Calculated mean nearest-neighbour distance and surface energy are tabulated for 11 films with (010) faces that contain germanium. Calculations were done with MACE-MPA-0 in MACE 0.3.16.

```
crystal,crystal structure,film,mean nearest-neighbour distance (Å),surface energy (J/m²)
WSiGe(010),Cmmm,12.0 Å,2.60,1.7
GeSnO4(010),Cmmm,6.6 Å,1.95,0.9
ZnGeN2(010),Pna2_1,6.4 Å,1.86,1.6
Cu2GeTe3(010),Imm2,18.8 Å,2.57,0.2
NiPdGe2(010),Pmn2_1,11.2 Å,2.44,1.2
Si2Ge3Pb(010),Imm2,18.4 Å,2.47,0.8
SiGeC(010),Imm2,5.1 Å,1.99,1.3
RbRu2Ge2(010),Fddd,10.6 Å,2.59,1.1
Al2SiGeO7(010),Cm,7.8 Å,1.73,1.6
NiPt5SiGe3(010),Amm2,5.2 Å,2.42,1.1
CoNiSiGe(010),Pmn2_1,5.3 Å,2.32,1.6
```

Of all entries, WSiGe(010) has the highest surface energy (1.7 J/m²) and Cu2GeTe3(010) the lowest (0.2 J/m²). No clear relation between the mean nearest-neighbour distance and the surface energy is seen in this table.